## Table of surface energy and mean nearest-neighbour distance for films that contain germanium

I ran PET-OMAD-S calculations in UPET for 15 films that contain germanium. The table gives their surface energy and mean nearest-neighbour distance.

```
crystal          crystal structure    film  surface energy (J/m²)  mean nearest-neighbour distance (Å)
NbCrGe(10-10)                P-62m  17.4 Å                   2.61                               2.4907
WGe2(101)                   I4/mmm   9.2 Å                   1.75                               2.6389
NiPdGe(100)                 P4/nmm   7.3 Å                   1.69                               2.3858
Pt4SiGe(010)                  C2/m   6.0 Å                   1.64                               2.4139
MgSc2GeO6(010)              P2_1/c   8.0 Å                   1.52                               1.9135
Pd2Ge(10-10)                 P-62m  17.3 Å                   1.48                               2.5025
Ni2Ge(11-20)              P6_3/mmc   7.9 Å                   1.40                               2.3504
SiGeO4(010)                   Cmmm   9.3 Å                   1.19                               1.7997
Si3Ge2C(100)                 I-4m2   5.4 Å                   1.16                               2.1586
SiGe6C(11-20)                 P3m1   9.5 Å                   0.79                               2.2429
Ge3C(11-20)                 P6_3mc   7.3 Å                   0.70                               2.0736
TiGeO4(100)                   Cmmm  13.0 Å                   0.64                               1.8506
Ag2GeO3(100)                  Pmmn   9.1 Å                   0.62                               1.8839
Ge3TeSeS(010)                   Cm   5.9 Å                   0.49                               2.4995
GeSn2Pb3(11-20)               P3m1   9.5 Å                   0.48                               2.8214
```

Sorting by mean nearest-neighbour distance doesn't bring the surface energy into any clear order. NbCrGe(10-10) and Ge3TeSeS(010) have nearly the same mean nearest-neighbour distance, 2.4907 Å and 2.4995 Å. Their surface energy differs clearly, 2.61 J/m² against 0.49 J/m².